## Calculated minimum optical phonon frequency, density of states near the Fermi level and maximum zone-centre phonon frequency without LO shift of crystals that contain germanium

The table lists the minimum optical phonon frequency, density of states near the Fermi level and maximum zone-centre phonon frequency without LO shift of 9 crystals that contain germanium, calculated with PBEsol in GPAW 26.7.0.

```
crystal   structure  min. optical phonon at Γ (cm⁻¹)  DOS within 0.2 eV of the Fermi level (states/eV per atom)  max. phonon at Γ, no LO shift (cm⁻¹)
ScTaGe4        F222                               89                                                      0.346                                 325.8
SiGe2C        P-4m2                              117                                                      0.071                                 576.2
TaGe2        I4/mmm                              168                                                      0.273                                 228.4
BePt2Ge     Heusler                               92                                                      0.489                                 257.9
Hf2GeSn         R3m                               96                                                      0.503                                 222.1
Ge7C          P-43m                               80                                                      0.098                                 504.1
Re3Ge         Pm-3n                              -64                                                      0.919                                 214.2
LaAl2Ge2      P-3m1                               99                                                      0.365                                 295.4
Si2GeSn         R3m                               59                                                      0.072                                 382.7
```

Of all entries, the highest density of states near the Fermi level belongs to Re3Ge (0.919 states/eV per atom) and the lowest density of states near the Fermi level to SiGe2C (0.071 states/eV per atom). In most pairs of crystals, the one whose density of states near the Fermi level is higher has the lower maximum zone-centre phonon frequency without LO shift. LaAl2Ge2 has a higher density of states near the Fermi level than TaGe2 (0.365 states/eV per atom against 0.273 states/eV per atom), yet its maximum zone-centre phonon frequency without LO shift is higher, at 295.4 cm⁻¹ against 228.4 cm⁻¹. Although their density of states near the Fermi level is almost equal (0.071 states/eV per atom for SiGe2C, 0.072 states/eV per atom for Si2GeSn), the two crystals differ markedly in maximum zone-centre phonon frequency without LO shift, with 576.2 cm⁻¹ and 382.7 cm⁻¹.

In the table, negative phonon frequencies denote imaginary frequencies, which indicate that the structure is not stable in this form.